The table below lists distance to the site's neighbours and change in volume per atom for 14 point defects in crystals that contain aluminium. All values were calculated with PET-OMat-S in UPET.

| crystal | crystal structure | defect | mean distance to neighbours (Å) | change in volume (%) |
|---|---|---|---|---|
| AlIn2N3 | P-3m1 | 6.25% Sn | 2.2542 | 0.219 |
| La2ScAlO6 | R-3 | Cd-doped, cell of 40 atoms | 2.2126 | 4.307 |
| AlFeBi2O6 | R3 | Si-doped, cell of 40 atoms | 1.8373 | −0.165 |
| AlAgTe2 | Pm | Ni-doped, cell of 32 atoms | 2.5279 | −2.069 |
| AlAs | wurtzite | Ge-doped, cell of 48 atoms | 2.5006 | 0.227 |
| Al3Ga2N5 | R-3m | 25% Mg | 2.1882 | 0.743 |
| AlGa2N3 | Imm2 | Si-doped, cell of 30 atoms | 1.7958 | −1.713 |
| GaAlN2 | P3m1 | 12.5% Mn, +2% biaxial strain in the (0001) plane | 2.0036 | 0.212 |
| AlInO3 | R32 | Pb-doped, cell of 40 atoms | 2.3411 | 1.596 |
| BaAl4 | I4/mmm | 11.1% K | 3.5677 | −0.203 |
| GaAlP2 | Cm | 16.7% Sn | 2.6533 | 6.218 |
| LuAlO3 | R3m | Zn-doped, cell of 35 atoms | 2.1737 | −1.246 |
| AlP | zinc blende | Ge-doped, cell of 32 atoms | 2.3755 | −0.324 |
| Cr4AlGaC2 | P-6m2 | 12.5% P | 2.1436 | 3.520 |

I see no clear relation between distance to the site's neighbours and change in volume per atom in this table.